### Density of states near the Fermi level and work function of films that contain niobium, computed values

All density of states near the Fermi level and work function values for the 6 films that contain niobium below were calculated in CP2K at the PBE level.

```
crystal	crystal structure	film	DOS within 0.2 eV of the Fermi level (states/eV per atom)	work function (eV)
HfTa2NbO8(010)	Imm2	7.0 Å	0.34	4.3
Nb3W3Si8As4(010)	–	12 Å, As at the surface	0.39	4.7
NbAl3Pt2(110)	Pmc2_1	7.4 Å	0.52	4.7
Nb2WCN2(11-20)	P3m1	4.4 Å	0.74	4.0
Ta4Nb3Mo11(100)	–	8 Å, Ta at the surface	0.94	3.7
Ti2Nb5(001)	–	12 Å, Ti at the surface	1.28	3.2
```

There is a general tendency for the density of states near the Fermi level to be lower in crystals whose work function is larger. This is not without exceptions. NbAl3Pt2(110), whose work function of 4.7 eV is larger than that of HfTa2NbO8(010) (4.3 eV), has a density of states near the Fermi level of 0.52 states/eV per atom, which is higher than the 0.34 states/eV per atom of HfTa2NbO8(010).